I computed the volume per atom, Poisson's ratio and transverse speed of sound of 20 crystals of space group P3m1 that contain tellurium at the PBE level with GPAW, and the table below summarizes the values.

| crystal | volume per atom (Å³) | Poisson's ratio | transverse speed of sound (km/s) |
|---|---|---|---|
| Hg3TeSeS | 31.5 | 0.3546 | 1.34 |
| Cd3TeSeS | 30.3 | 0.3496 | 1.66 |
| Cd2HgTe3 | 36.1 | 0.3469 | 1.38 |
| Cd4TeSe2S | 30.1 | 0.3443 | 1.67 |
| Cd2TeSe | 32.7 | 0.3433 | 1.59 |
| Cd2HgTe2S | 32.7 | 0.3416 | 1.52 |
| MgCd3Te2Se2 | 32.3 | 0.3342 | 1.68 |
| HgCdTe2 | 36.3 | 0.3290 | 1.42 |
| Zn2HgTe2S | 28.4 | 0.3229 | 1.71 |
| ZnCd2Te3 | 33.6 | 0.3171 | 1.69 |
| ScCuTe2 | 26.3 | 0.3141 | 2.00 |
| ZnCdTe2 | 32.6 | 0.3107 | 1.74 |
| Zn2CdTeSe2 | 27.5 | 0.3106 | 1.97 |
| Zn2CdTe3 | 31.5 | 0.2994 | 1.85 |
| MgZnBeTe3 | 28.7 | 0.2967 | 2.08 |
| Zn3TeSeS | 24.2 | 0.2906 | 2.32 |
| Zn2TeSe | 26.4 | 0.2906 | 2.12 |
| GeSn2Te2Se | 29.7 | 0.2431 | 1.82 |
| Ge2SnTeSe2 | 26.6 | 0.2349 | 1.94 |
| Ge2SnTe2Se | 28.2 | 0.2205 | 1.94 |

- The transverse speed of sound ranges from 1.34 km/s for Hg3TeSeS to 2.32 km/s for Zn3TeSeS.
- In general, the Poisson's ratio is lower where the transverse speed of sound is higher, though not in every case.
- This does not hold for ScCuTe2 and GeSn2Te2Se. Although the transverse speed of sound of ScCuTe2 is higher (2.00 km/s compared with 1.82 km/s), its Poisson's ratio of 0.3141 is higher than the 0.2431 of GeSn2Te2Se.

Calculations of this kind cannot tell whether every crystal listed here can be synthesised, and some are known only as computed structures.